## Point defects in crystals that contain manganese: distance to the site's neighbours, maximum atomic spin moment and change in volume per atom

Below you'll find 10 point defects in crystals that contain manganese with their distance to the site's neighbours, maximum atomic spin moment and change in volume per atom. These are calculated values. The method was LDA, run in the unnamed plane-wave code.

```
crystal	crystal structure	defect	mean distance to neighbours (Å)	max. spin moment of an atom (μB)	change in volume (%)
MnFe5Se6	P-3m1	20% In	3.250	2.780	15.9
MnGaCo2	Heusler	Pb-doped, cell of 32 atoms	2.530	2.687	2.7
Mn2CrGaN	Pmm2	25% Ti	1.989	0.868	1.8
MnFeNiPt	P4mm	Ag-doped, cell of 32 atoms	2.630	2.901	1.4
HfMnO3	R3c	Au-doped, cell of 40 atoms	2.558	3.751	0.8
La2Mn3AuSi4	P-4m2	Zn-doped, cell of 30 atoms	2.431	2.431	0.2
MnFe	CsCl type	6.25% Zn	2.423	1.561	0.2
MnPt3	Cu3Au type	Al-doped, cell of 32 atoms	2.719	3.633	0.0
MnZnS2	P4/mmm	Cu-doped, cell of 32 atoms	2.479	3.531	-0.4
CaMn2AsP	P3m1	Cd-doped, cell of 30 atoms	2.803	1.537	-1.5
```

Sorting by change in volume per atom doesn't bring the maximum atomic spin moment into any clear order. The largest change in volume per atom belongs to MnFe5Se6 with 20% In, with 15.9 %. The smallest belongs to Cd-doped CaMn2AsP, with -1.5 %.